Calculated Drude plasma energy, elastic constant C33, product of resistivity and mean free path and density of states near the Fermi level of crystals that contain zirconium

We calculated the Drude plasma energy, elastic constant C33, product of resistivity and mean free path and density of states near the Fermi level of 11 crystals that contain zirconium. The method was PBE, and the program was VASP 6.6.1.

| crystal | structure | Drude plasma energy (eV) | C33 (GPa) | resistivity × mean free path (×10⁻¹⁶ Ω m²) | DOS within 0.2 eV of the Fermi level (states/eV per atom) |
|---|---|---|---|---|---|
| ZrWGe | P3m1 | 3.622 | 228.3 | 17.71 | 0.54 |
| ZrTiN2 | P4/mmm | 7.561 | 551.9 | 6.52 | 0.43 |
| ZrHfGe2 | P4/mmm | 2.579 | 267.9 | 37.35 | 0.25 |
| ZrNiRuSi2 | I-4m2 | 4.454 | 315.3 | 12.60 | 0.49 |
| ZrVSi2 | R-3m | 3.828 | 96.6 | 11.77 | 0.84 |
| Zr2HfCN2 | I4mm | 6.293 | 505.2 | 10.72 | 0.26 |
| ZrWC2 | P-6m2 | 3.376 | 597.9 | 25.77 | 0.17 |
| ZrTaC2 | P4/mmm | 6.283 | 615.0 | 9.98 | 0.29 |
| ZrTaSi2 | R-3m | 4.333 | 169.1 | 13.06 | 0.58 |
| ZrMoSi2 | R-3m | 3.708 | 162.7 | 15.40 | 0.66 |
| ZrCrN2 | P4/mmm | 5.908 | 498.4 | 9.69 | 0.37 |

Of all crystals here, ZrTaC2 has the highest elastic constant C33. Its value is 615.0 GPa. The lowest elastic constant C33 belongs to ZrVSi2, with 96.6 GPa. Crystals with a higher elastic constant C33 mostly have a lower density of states near the Fermi level. There are exceptions. Compare ZrTiN2 and ZrHfGe2: elastic constant C33 551.9 GPa and 267.9 GPa, density of states near the Fermi level 0.43 states/eV per atom and 0.25 states/eV per atom. Here the crystal with the higher elastic constant C33 has the higher density of states near the Fermi level, against the trend. Of the crystals here, 3 contain carbon. For them the mean elastic constant C33 is 572.7 GPa, against 286.3 GPa for the others.